## Films with (110) faces: mean nearest-neighbour distance and surface energy

For 9 films with (110) faces, the table gives the mean nearest-neighbour distance and surface energy. These are calculated values, obtained with MACE-MPA-0 in MACE 0.3.16.

<table>
<tr><th>crystal</th><th>crystal structure</th><th>film</th><th>mean nearest-neighbour distance (Å)</th><th>surface energy (J/m²)</th></tr>
<tr><td>InP(110)</td><td>zinc blende</td><td>10.4 Å</td><td>2.5460</td><td>0.6</td></tr>
<tr><td>SrHfZn2(110)</td><td>P4/mmm</td><td>7.4 Å</td><td>2.9242</td><td>0.7</td></tr>
<tr><td>AlB2P3(110)</td><td>Cmc2_1</td><td>10.3 Å</td><td>2.0081</td><td>0.8</td></tr>
<tr><td>Cu(110)</td><td>fcc</td><td>6.3 Å</td><td>2.4903</td><td>1.5</td></tr>
<tr><td>ScRu(110)</td><td>CsCl type</td><td>11.3 Å</td><td>2.7088</td><td>1.8</td></tr>
<tr><td>AlRh(110)</td><td>CsCl type</td><td>8.5 Å</td><td>2.5631</td><td>1.9</td></tr>
<tr><td>Fe3Si(110)</td><td>Fm-3m</td><td>7.9 Å</td><td>2.4118</td><td>2.2</td></tr>
<tr><td>Ta(110)</td><td>bcc</td><td>9.4 Å</td><td>2.8107</td><td>2.2</td></tr>
<tr><td>CoNiW2(110)</td><td>Pmmm</td><td>4.3 Å</td><td>2.5048</td><td>2.3</td></tr>
</table>

The largest mean nearest-neighbour distance in the table belongs to SrHfZn2(110), at 2.9242 Å. At the other end, AlB2P3(110) has the smallest mean nearest-neighbour distance, at 2.0081 Å. There is no clear trend linking the surface energy to the mean nearest-neighbour distance in this set.